# Crystals that contain selenium, with calculated transverse speed of sound, Poisson's ratio, formation energy and bulk modulus

Calculations with PET-OMAD-S in UPET gave the transverse speed of sound, Poisson's ratio, formation energy and bulk modulus of 14 crystals that contain selenium, which are collected in the table.

```
crystal               transverse speed of sound (km/s)  Poisson's ratio  formation energy (eV/atom)  bulk modulus (GPa)
K4Li4Se3S (I4mm)                                 2.411           0.2415                     −1.2303                25.3
Na2MgSnSe4 (C2/m)                                2.272           0.2459                     −0.9063                38.2
Ge3SnSe4 (C2/m)                                  2.194           0.2704                     −0.2850                53.1
Zn3Hg2SeS4 (Imm2)                                1.981           0.3401                     −0.5374                66.4
Ba3PbSe4 (Pm-3m)                                 1.889           0.2792                     −1.6423                39.7
GaInSe2 (R-3m)                                   1.815           0.3207                     −0.4057                51.1
In3CuSb2Se2 (P-4m2)                              1.765           0.3355                     −0.2018                48.9
Sn2Pb2TeSe3 (P4/mmm)                             1.732           0.3102                     −0.4142                50.5
Cd2SeS (R3m)                                     1.698           0.3732                     −0.5919                55.0
Mg2Cd4Te3Se3 (P3m1)                              1.601           0.3617                     −0.6349                42.5
Cd2HgSe3 (I-4m2)                                 1.496           0.3703                     −0.4407                50.9
Ga2Tl2Te3Se (Cmcm)                               1.442           0.2587                     −0.3739                26.6
Ga3InTl4Se8 (P-42m)                              1.417           0.2928                     −0.5196                29.8
Rb2SeBr6 (Fm-3m)                                 1.287           0.2663                     −1.0720                12.6
```

- In general, the bulk modulus is higher where the Poisson's ratio is higher.
- Against the tendency, Mg2Cd4Te3Se3 shows a higher Poisson's ratio than Ge3SnSe4 (0.3617 against 0.2704) together with a lower bulk modulus (42.5 GPa against 53.1 GPa).
- Among these crystals the bulk modulus is highest for Zn3Hg2SeS4 (66.4 GPa) and lowest for Rb2SeBr6 (12.6 GPa).
- Although Ge3SnSe4 and Rb2SeBr6 are close in Poisson's ratio, at 0.2704 and 0.2663, their bulk modulus is 53.1 GPa and 12.6 GPa respectively.